# Data set of maximum atomic spin moment and substitution energy for iron-doped crystals

Each row of the table is one of 8 iron-doped crystals, and the columns give the maximum atomic spin moment and substitution energy. All values come from calculations with PBEsol, run in SIESTA 5.4.2.

<table>
<tr><th>crystal</th><th>crystal structure</th><th>defect</th><th>max. spin moment of an atom (μB)</th><th>substitution energy (eV)</th></tr>
<tr><td>Cs2PtH6</td><td>Fm-3m</td><td>Fe-doped, cell of 36 atoms</td><td>2.083</td><td>3.41</td></tr>
<tr><td>ZnCu7</td><td>P2/m</td><td>Fe-doped, cell of 32 atoms</td><td>2.467</td><td>0.69</td></tr>
<tr><td>Ba3Ti2TaO9</td><td>Cmmm</td><td>Fe-doped, cell of 30 atoms</td><td>3.722</td><td>4.47</td></tr>
<tr><td>MoS2</td><td>–</td><td>Fe-doped, sheet, cell of 36 atoms</td><td>1.187</td><td>3.18</td></tr>
<tr><td>NaAlSi</td><td>P4/nmm</td><td>Fe-doped, +0.75% biaxial strain in the (001) plane, cell of 24 atoms</td><td>2.117</td><td>0.63</td></tr>
<tr><td>TlNi2S2</td><td>I4/mmm</td><td>Fe-doped, cell of 25 atoms</td><td>2.001</td><td>−0.25</td></tr>
<tr><td>Sr2NiMoO6</td><td>I4/m</td><td>Fe-doped, cell of 40 atoms</td><td>3.703</td><td>−0.91</td></tr>
<tr><td>AlBN2</td><td>P3m1</td><td>Fe-doped, −1.6% biaxial strain in the (0001) plane, cell of 36 atoms</td><td>3.410</td><td>3.72</td></tr>
</table>

The substitution energy does not follow the maximum atomic spin moment in any clear way here. The highest substitution energy in the table belongs to Fe-doped Ba3Ti2TaO9, at 4.47 eV. The lowest belongs to Fe-doped Sr2NiMoO6, at −0.91 eV.

Defect energies are given for neutral defects, with atoms exchanged with the pure elements.